### Crystals of space group P3m1 that contain sulfur: band gaps

The table below lists band gaps for 11 crystals of space group P3m1 that contain sulfur, calculated with PBE0@PBE in GPAW 26.7.0. The crystal structures had been relaxed with PBEsol before these calculations. The mean atomic mass is fixed by the formula and is not an output of the calculations.

```
crystal     band gap (eV)  mean atomic mass (u)
Mg2SeS              4.522                  39.9
Mg3CdSeS3           3.850                  45.1
ZnS                 4.155                  48.7
Zn5CdS6             3.488                  52.6
MgZn3Se2S2          3.394                  55.3
Zn2CdS3             3.307                  56.6
BeCdSeS             2.684                  58.1
Zn2SeS              3.317                  60.4
Zn3HgS4             2.663                  65.6
Cd5SnSe4S2          1.876                  88.4
Cd5HgSe4S2          1.692                  95.2
```

On the whole, the band gap falls as the mean atomic mass rises: where the mean atomic mass is higher, the band gap is mostly smaller. Compare ZnS and Mg3CdSeS3: mean atomic mass 48.7 u and 45.1 u, band gap 4.155 eV and 3.850 eV. Here the crystal with the higher mean atomic mass has the larger band gap, against the trend.

The calculations do not establish that each of these crystals can be made. Some of them are, for now, only on paper.